The transverse speed of sound, elastic constant C11 and longitudinal speed of sound of crystals that contain manganese

This section treats 9 crystals that contain manganese. The table gives their transverse speed of sound, elastic constant C11 and longitudinal speed of sound, each computed with MACE-MPA-0 in MACE.

| crystal | structure | transverse speed of sound (km/s) | C11 (GPa) | longitudinal speed of sound (km/s) |
|---|---|---|---|---|
| MnPtGe | P4_2/mmc | 1.58 | 146 | 3.9 |
| MnCdTe2 | R-3m | 1.69 | 70 | 3.3 |
| V2MnSi | Heusler | 1.79 | 188 | 5.6 |
| Mn2Fe3Ni4Pt | P4mm | 2.72 | 238 | 5.0 |
| V2MnCo | P4/mmm | 2.92 | 286 | 6.2 |
| Mn2GaCo4Sn | R-3m | 3.02 | 310 | 5.6 |
| Mn2Co2SiGe | P-6m2 | 3.05 | 328 | 5.6 |
| Mn4AlGaC2 | P-6m2 | 3.60 | 254 | 6.0 |
| MnAl2B6 | R-3m | 4.85 | 472 | 9.7 |

As a rule, though not without exception, the crystals with the higher longitudinal speed of sound also show the higher transverse speed of sound. V2MnCo and Mn2Co2SiGe depart from the trend. With a longitudinal speed of sound of 6.2 km/s, V2MnCo exceeds Mn2Co2SiGe (5.6 km/s), yet the transverse speed of sound of V2MnCo, 2.92 km/s, is lower than that of Mn2Co2SiGe, 3.05 km/s. For the longitudinal speed of sound, MnAl2B6 marks the upper end of the table at 9.7 km/s, and MnCdTe2 marks the lower end at 3.3 km/s.